# Table: c/a ratios of crystals of four elements

This table covers 9 crystals of four elements. It shows c/a ratios. These were computed with PBEsol, using the unnamed code. Note on the mass column: it is taken from the formula, not from the calculations.

```
crystal	structure	mean atomic mass (u)	c/a
CuBiTeO	P4/nmm	104.0	2.38
BaCuSF	P4/nmm	63.0	2.22
CdCu2GeSe4	I-42m	78.5	1.92
BaGaGeH	P3m1	70.2	1.18
SrGaSnH	P3m1	69.3	1.14
ScAlCO	P6_3mc	25.0	3.14
K2SnHgSe4	I-42m	89.2	0.87
Ba2CuHgO4	P4/mmm	75.3	2.48
Li2NiSnO4	I-42m	31.9	1.84
```

The largest c/a ratio in the table belongs to ScAlCO. The smallest belongs to K2SnHgSe4. Mean atomic mass does not tell us much about c/a ratio here. There is no clear pattern. Group the crystals. 4 of them contain oxygen, with a mean c/a ratio of 2.46. The others give a mean of 1.47.